### Table: maximum shift of a host atom and outward shift of the neighbours for cadmium vacancies in crystals that contain sulfur

Runs with r2SCAN in the unnamed plane-wave code give the maximum shift of a host atom and outward shift of the neighbours of 16 cadmium vacancies in crystals that contain sulfur shown below.

| crystal | crystal structure | defect | max. shift of a host atom (Å) | mean outward shift of neighbours (Å) |
|---|---|---|---|---|
| ZnCd3S4 | P-43m | Cd vacancy, cell of 31 atoms | 0.13 | −0.10 |
| Cd4SeS3 | Pmm2 | Cd vacancy (next to 4 S), cell of 31 atoms | 0.10 | −0.06 |
| Zn2Cd3Se2S3 | R3m | Cd vacancy (site 1 of 3), cell of 29 atoms | 0.13 | −0.13 |
| Cd3Se2S | Cm | Cd vacancy (site 1 of 6), cell of 35 atoms | 0.22 | −0.13 |
| Zn4Cd2Te3S3 | Cm | Cd vacancy (next to 2 S and 2 Te), cell of 35 atoms | 0.98 | −0.37 |
| Cd3Hg2S5 | R3m | Cd vacancy (site 3 of 3), cell of 29 atoms | 0.22 | −0.11 |
| CdCu2SnS4 | I-42m | Cd vacancy, cell of 31 atoms | 0.15 | −0.15 |
| Zn5Cd5Te8S2 | Cm | Cd vacancy (site 4 of 5), cell of 39 atoms | 0.29 | −0.21 |
| Cd5Se4S | Imm2 | Cd vacancy (next to 4 Se), cell of 29 atoms | 0.23 | −0.20 |
| MgCd5S6 | P3m1 | Cd vacancy (site 3 of 5), cell of 47 atoms | 0.11 | −0.01 |
| ZnCd5Se2S4 | Cm | Cd vacancy (site 2 of 5), cell of 23 atoms | 0.17 | −0.07 |
| MgCdSeS | P3m1 | Cd vacancy, cell of 35 atoms | 0.26 | −0.18 |
| CdHgS2 | R3m | Cd vacancy, cell of 27 atoms | 0.18 | −0.12 |
| ZnCd2Hg2S5 | Cm | Cd vacancy (site 1 of 2), cell of 49 atoms | 0.22 | −0.18 |
| Cd6SeS5 | P3m1 | Cd vacancy (site 4 of 6), cell of 35 atoms | 0.13 | −0.07 |
| Zn2Cd5Se6S | R3m | Cd vacancy (site 5 of 5), cell of 41 atoms | 0.25 | −0.22 |

The largest outward shift of the neighbours belongs to the Cd vacancy in MgCd5S6 (−0.01 Å), the smallest to the Cd vacancy in Zn4Cd2Te3S3 (−0.37 Å). Across the table, outward shifts of the neighbours and maximum shifts of a host atom mostly move in opposite directions. Exceptions exist, among them the Cd vacancy in Cd3Hg2S5 and the Cd vacancy in CdCu2SnS4. The outward shift of the neighbours of the Cd vacancy in Cd3Hg2S5 is larger (−0.11 Å versus −0.15 Å), while its maximum shift of a host atom is larger (0.22 Å versus 0.15 Å). A further exception involves the Cd vacancy in ZnCd5Se2S4 and the Cd vacancy in Zn2Cd3Se2S3. Of the two, the Cd vacancy in ZnCd5Se2S4 has the larger outward shift of the neighbours (−0.07 Å versus −0.13 Å) and yet the larger maximum shift of a host atom (0.17 Å versus 0.13 Å).